Calculated lattice parameter b, lattice parameter a, formation energy and Young's modulus of crystals of space group F222

The table below lists the lattice parameter b, lattice parameter a, formation energy and Young's modulus of 7 crystals of space group F222, all calculated with PBE in the unnamed code.

| crystal | b (Å) | a (Å) | formation energy (eV/atom) | Young's modulus (GPa) |
|---|---|---|---|---|
| Sc2Ta2GaAs | 8.9139 | 5.2812 | −0.512 | 210 |
| ZrTiSi2Ge2 | 8.6792 | 5.0813 | −0.477 | 221 |
| TiNbSi2Ge2 | 8.5407 | 4.9410 | −0.451 | 254 |
| HfTiSi2Ge2 | 8.6430 | 5.0570 | −0.440 | 225 |
| ZnCdP4 | 10.3906 | 4.3585 | −0.163 | 77 |
| ZnCdAs4 | 10.9355 | 4.6003 | −0.090 | 57 |
| ZnCdSb4 | 11.9646 | 4.9725 | 0.005 | 41 |

TiNbSi2Ge2 comes out with the highest Young's modulus in the table, 254 GPa, whilst ZnCdSb4 has the lowest Young's modulus, 41 GPa. Ranking by Young's modulus gives the same sequence of crystals as ranking by lattice parameter b, only reversed. Along ZnCdP4 77 GPa, ZnCdAs4 57 GPa, ZnCdSb4 41 GPa the Young's modulus drops with each step down the group.